For 10 selenium-doped crystals I calculated the change in volume per atom and substitution energy with PET-OMAD-S+D3(BJ), using UPET. The results are in the table.

| crystal | crystal structure | defect | change in volume (%) | substitution energy (eV) |
|---|---|---|---|---|
| MgZnCdTe3 | P6_3mc | Se-doped, cell of 36 atoms | -1.218 | -0.744 |
| AlAs | wurtzite | Se-doped, cell of 36 atoms | -0.179 | -0.576 |
| AlGa2As2P | Imm2 | Se-doped, cell of 30 atoms | 0.195 | -0.427 |
| AlP | zinc blende | Se-doped, cell of 54 atoms | 0.335 | -0.569 |
| Sb2Te2S | P3m1 | Se-doped, cell of 45 atoms | 0.364 | 0.107 |
| GaIn2As3 | I-4m2 | Se-doped, cell of 30 atoms | 0.439 | -0.448 |
| MgZn5Te3S3 | P3m1 | Se-doped, cell of 36 atoms | 0.707 | 0.313 |
| WMo3S8 | Pmm2 | Se-doped, cell of 24 atoms | 0.982 | 0.649 |
| In2AsP | P-4m2 | Se-doped, cell of 24 atoms | 1.516 | -0.321 |
| CuInS2 | I-42d | Se-doped, cell of 32 atoms | 1.679 | 1.847 |

As a rule in this table, a larger change in volume per atom goes together with a higher substitution energy. I note Se-doped In2AsP against Se-doped MgZn5Te3S3 as an exception: the change in volume per atom is 1.516 % vs. 0.707 %, so the change in volume per atom of Se-doped In2AsP is larger, while its substitution energy, -0.321 eV, is lower than the 0.313 eV I get for Se-doped MgZn5Te3S3.

The change in volume per atom ranges from -1.218 % for Se-doped MgZnCdTe3 to 1.679 % for Se-doped CuInS2. The 3 crystals that contain indium have a mean change in volume per atom of 1.211 %, the others one of 0.169 %. The defects are neutral, and their energies are for atoms exchanged with the pure elements.